# Computed elastic constant C33, elastic constant C44, Young's modulus and elastic constant C11 of crystals that contain scandium

The table lists the elastic constant C33, elastic constant C44, Young's modulus and elastic constant C11 of 11 crystals that contain scandium, which we calculate with PBE in the unnamed code.

| crystal | C33 (GPa) | C44 (GPa) | Young's modulus (GPa) | C11 (GPa) |
|---|---|---|---|---|
| ScPO4 (I-4) | 65.48 | 19 | 41.5 | 72 |
| ScTl3C3 (P6_3/mmc) | 75.99 | 31 | 93.3 | 166 |
| Sc4Se3O3 (R32) | 149.86 | 41 | 104.8 | 161 |
| ScIn3C3 (P6_3/mmc) | 158.82 | 66 | 167.8 | 234 |
| ScGa3C3 (P6_3/mmc) | 242.55 | 107 | 281.4 | 361 |
| ScGaIn2O6 (P-6m2) | 243.27 | 72 | 170.0 | 248 |
| ScAl2In3N6 (P31m) | 256.36 | 58 | 168.4 | 235 |
| ScAl2GaO6 (R3) | 331.81 | 93 | 257.1 | 367 |
| ScGaCu2O4 (P-3m1) | 397.67 | 25 | 133.6 | 200 |
| Sc3Al2N5 (I4/mmm) | 398.87 | 182 | 377.1 | 421 |
| Sc3AlN4 (R-3m) | 452.59 | 136 | 353.6 | 418 |

A higher elastic constant C11 tends to go with a higher Young's modulus in this set. One exception involves ScTl3C3 and Sc4Se3O3. The elastic constant C11 of ScTl3C3 is higher (166 GPa against 161 GPa), but its Young's modulus is lower (93.3 GPa against 104.8 GPa). Some of these crystals exist only on paper, and calculations like these do not reveal whether every one of them can be made.